**Calculated ionisation energy, band gap, electron affinity and energy above the bulk for sheets that contain silicon**

I calculated the ionisation energy, band gap, electron affinity and energy above the bulk of 7 sheets that contain silicon with r2SCAN+D3(BJ). The program used was GPAW. The results are collected in the table.

```
crystal          form  ionisation energy (eV)  band gap (eV)  electron affinity (eV)  energy above the bulk (J/m²)
SiS          2 layers                    5.06            0.4                   4.696                           0.3
CrSiTe3  single layer                    5.19            0.8                   4.392                           0.3
SiSbTe3  single layer                    5.12            1.3                   3.792                           0.3
SiP2         2 layers                    5.75            1.5                   4.224                           0.3
SiS2         3 layers                    5.86            2.0                   3.896                           0.3
SiP      single layer                    6.03            2.1                   3.896                           0.3
SiH          2 layers                    5.27            2.4                   2.902                           0.2
```

Crystals with a larger electron affinity tend to have a smaller band gap. This is a general trend and not a strict rule. The trend does not hold for SiS2 and SiSbTe3. SiS2 has an electron affinity of 3.896 eV, while SiSbTe3 has 3.792 eV. However, SiS2 has a band gap of 2.0 eV, which is larger than the 1.3 eV of SiSbTe3.